**Crystals of three elements: calculated Fermi velocity and mean nearest-neighbour distance**

Calculations with r2SCAN in GPAW 26.7.0 supply the Fermi velocity and mean nearest-neighbour distance of 9 crystals of three elements, and the table collects the results. The column for mean atomic mass stands apart from the rest, because it is determined by the formula rather than obtained from the calculations.

| crystal | mean atomic mass (u) | mean Fermi velocity (×10⁵ m/s) | mean nearest-neighbour distance (Å) |
|---|---|---|---|
| TiVC2 (R-3m) | 30.7 | 4.255 | 2.1070 |
| TiMoSi (half-Heusler) | 57.3 | 2.237 | 2.5799 |
| VGaNi2 (Heusler) | 59.5 | 2.694 | 2.4922 |
| Al2SbAs (P4/mmm) | 62.7 | 6.385 | 2.7514 |
| TiTaN2 (P3m1) | 64.2 | 2.803 | 1.9728 |
| LiZn2Ir (Heusler) | 82.5 | 9.485 | 2.5892 |
| LiAg2Sn (Heusler) | 85.3 | 12.285 | 2.8697 |
| Mn2WSn (Heusler) | 103.1 | 3.066 | 2.6263 |
| Ni2AuBi (F-43m) | 130.8 | 3.792 | 2.7793 |

The table suggests that the mean nearest-neighbour distance follows the mean atomic mass in the same direction, so that a higher mean atomic mass generally goes along with a larger mean nearest-neighbour distance. Compare TiTaN2 with TiMoSi: TiTaN2 has the higher mean atomic mass, 64.2 u against 57.3 u, while its mean nearest-neighbour distance of 1.9728 Å is smaller than the 2.5799 Å of TiMoSi. LiAg2Sn stands out with a mean nearest-neighbour distance of 2.8697 Å, the largest in the table, while the mean nearest-neighbour distance of TiTaN2, at 1.9728 Å, is the smallest.